Table of density of states near the Fermi level, Fermi velocity and mean nearest-neighbour distance for crystals that contain scandium

For this table I ran GPAW with LDA on 9 crystals that contain scandium and took their density of states near the Fermi level, Fermi velocity and mean nearest-neighbour distance from the output. Unlike the other columns, the mean atomic mass needs no calculation. The formula determines it.

| crystal | DOS within 0.2 eV of the Fermi level (states/eV per atom) | mean Fermi velocity (×10⁵ m/s) | mean atomic mass (u) | mean nearest-neighbour distance (Å) |
|---|---|---|---|---|
| ScAl3 (Cu3Au type) | 0.316 | 7.331 | 31.5 | 2.85 |
| ScAlNi2 (Heusler) | 0.555 | 5.052 | 47.3 | 2.56 |
| ScNi (CsCl type) | 0.620 | 6.287 | 51.8 | 2.67 |
| ScZn (CsCl type) | 0.995 | 3.195 | 55.2 | 2.82 |
| ScGa2 (P6/mmm) | 0.374 | 5.675 | 61.5 | 2.60 |
| ScPd (CsCl type) | 0.685 | 6.220 | 75.7 | 2.80 |
| ScTe (NiAs type) | 0.783 | 3.152 | 86.3 | 2.88 |
| ScHfGaAu (F-43m) | 1.265 | 2.027 | 122.5 | 2.87 |
| ScPt3 (Cu3Au type) | 0.645 | 4.083 | 157.5 | 2.77 |

I get the highest density of states near the Fermi level for ScHfGaAu (1.265 states/eV per atom) and the lowest density of states near the Fermi level for ScAl3 (0.316 states/eV per atom). As far as I can see, density of states near the Fermi level tends to drop as Fermi velocity rises in this set. ScNi and ScGa2 don't fit the trend. Although ScNi has the higher Fermi velocity (6.287 ×10⁵ m/s versus 5.675 ×10⁵ m/s), its density of states near the Fermi level is higher: 0.620 states/eV per atom against 0.374 states/eV per atom.